# Computed band gap, effective electron mass and density for crystals of space group Cm

The band gap, effective electron mass and density shown here for 11 crystals of space group Cm come from rev-vdW-DF2 calculations run in VASP.

| crystal | band gap (eV) | electron mass (mₑ) | density (g/cm³) |
|---|---|---|---|
| GaB3AsN3 | 0.3 | 0.795 | 3.7 |
| In4TeSeS2 | 0.4 | 0.091 | 5.0 |
| Sc4Te5Se | 0.4 | 0.504 | 5.3 |
| AlB4PN4 | 0.5 | 0.488 | 2.3 |
| Mo4Te7S | 0.5 | 0.614 | 7.4 |
| Sn8Se3S5 | 0.7 | 0.216 | 5.4 |
| Ge3Pb5O8 | 0.8 | 0.620 | 8.1 |
| Ga3In5S8 | 0.8 | 0.152 | 4.4 |
| ZnGe2SnO4 | 1.2 | 0.403 | 5.9 |
| AlB4N5 | 1.9 | 0.882 | 2.5 |
| InB5N6 | 2.3 | 0.640 | 3.9 |

Knowing the effective electron mass of a crystal here doesn't tell you much about its density.

Some of these crystals exist only on paper, and calculations of this kind can't say whether all of them can be made.